This table collects calculated mean nearest-neighbour distance and density for 15 crystals of three elements, obtained with PET-OMat-S in UPET.

```
crystal,mean nearest-neighbour distance (Å),density (g/cm³)
ZnPd4Pb (P-6m2),2.660,11.508
FeNi9Pt2 (Cmmm),2.502,11.467
Si3Pb5C2 (Cm),2.362,7.899
Pb7Se3S4 (R-3m),3.037,7.608
BeFeNi2 (P4/mmm),2.319,7.527
NiWSi4 (F222),2.520,7.341
HfWS4 (P-4m2),2.475,7.172
La2MgIn9 (P-3m1),3.262,6.864
Y3ReB7 (Cmcm),2.083,6.723
GaAlN2 (P4/mmm),2.087,5.692
Sr2FeO3 (Immm),2.184,5.006
SiGe2C (P-4m2),2.163,4.587
Si2GeC (P1),2.035,3.836
AlGa2P3 (Cmc2_1),2.381,3.436
Na2FeO3 (Cmc2_1),1.970,2.818
```

Where the density is higher, the mean nearest-neighbour distance is usually larger too. Si3Pb5C2 has a higher density than La2MgIn9 (7.899 g/cm³ against 6.864 g/cm³), yet its mean nearest-neighbour distance is smaller: 2.362 Å against 3.262 Å. Of all entries, ZnPd4Pb has the highest density, 11.508 g/cm³, and Na2FeO3 the lowest, 2.818 g/cm³.